The table below gives the ionisation energy, electron affinity and band gap of 16 single layers that contain sulfur, all calculated with LDA in SIESTA. The geometries were taken from an earlier relaxation with r2SCAN+D3(BJ).

| crystal | ionisation energy (eV) | electron affinity (eV) | band gap (eV) |
|---|---|---|---|
| Zr2PtSnS8 | 6.54 | 5.7 | 0.8 |
| ZrHfTiS6 | 6.30 | 5.6 | 0.7 |
| ZrHfS4 | 6.60 | 5.5 | 1.1 |
| TiZnAs2S8 | 5.86 | 5.5 | 0.3 |
| ZrS2 | 6.51 | 5.4 | 1.1 |
| Sn3Se2S4 | 6.36 | 5.4 | 0.9 |
| Zr2Hf3SeS9 | 6.31 | 5.4 | 0.9 |
| PtSn2S6 | 6.53 | 5.1 | 1.4 |
| Pt2Sn3S10 | 6.59 | 5.0 | 1.6 |
| InSb2S4Cl | 6.18 | 4.8 | 1.4 |
| Pt2Se3S | 6.11 | 4.7 | 1.4 |
| In6Se5S | 6.08 | 4.5 | 1.5 |
| WMoSe2S2 | 5.81 | 4.3 | 1.5 |
| WSeS | 5.73 | 4.0 | 1.8 |
| W2Se3S | 5.63 | 4.0 | 1.7 |
| GaS | 6.19 | 3.7 | 2.5 |

The band gap ranges from 0.3 eV for TiZnAs2S8 to 2.5 eV for GaS. There is a general tendency for the electron affinity to be smaller in crystals with a larger band gap. The tendency does not hold for Zr2PtSnS8 and TiZnAs2S8. With a band gap of 0.8 eV, Zr2PtSnS8 exceeds TiZnAs2S8 (0.3 eV), while its electron affinity of 5.7 eV is larger than the 5.5 eV of TiZnAs2S8. Splitting the table gives a mean band gap of 0.9 eV for the 5 crystals that contain zirconium and of 1.5 eV for all others.